**Computed degree of spin polarisation near the Fermi level, density of states near the Fermi level and net spin moment per atom for a set of crystals of three elements**

What follows is a table of degree of spin polarisation near the Fermi level, density of states near the Fermi level and net spin moment per atom for 7 crystals of three elements, computed with VASP 6.6.1 at the r2SCAN+D3(BJ) level. Structural relaxation was done in a separate, earlier step with PBEsol, and the values here were computed on the resulting structures. The mean atomic mass is included for reference and comes from the formula, not from the calculations.

```
crystal  structure  degree of spin polarisation (%)  DOS within 0.2 eV of the Fermi level (states/eV per atom)  mean atomic mass (u)  net moment per atom (μB)
EuZnGe        Immm                             95.9                                                        1.3                  96.7                      2.33
Sm2TeS2      P-3m1                             96.3                                                        1.9                  98.5                      2.00
NdAuPb       P-3m1                             75.2                                                        1.3                 182.8                      1.34
Eu2TeS      P4/mmm                             95.3                                                        1.3                 115.9                      3.50
NdAuSn      P6_3mc                             82.0                                                        1.6                 153.3                      1.12
NdAuPb      P6_3mc                             79.5                                                        1.6                 182.8                      1.14
NdAlAu    P6_3/mmc                             68.1                                                        1.7                 122.7                      1.17
```

Of all entries, Eu2TeS has the largest net spin moment per atom, at 3.50 μB, while NdAuSn has the smallest net spin moment per atom, at 1.12 μB. The mean atomic masses and net spin moments per atom in the table broadly move in opposite directions, so that a crystal with a higher mean atomic mass usually has a smaller net spin moment per atom.

An example that runs the other way is NdAuPb (P-3m1), whose mean atomic mass of 182.8 u is higher than the 153.3 u of NdAuSn, while its net spin moment per atom, 1.34 μB, is larger than the 1.12 μB found for NdAuSn. Averaged over the 4 crystals that contain gold, the net spin moment per atom is 1.19 μB. For the remaining crystals the mean is 2.61 μB.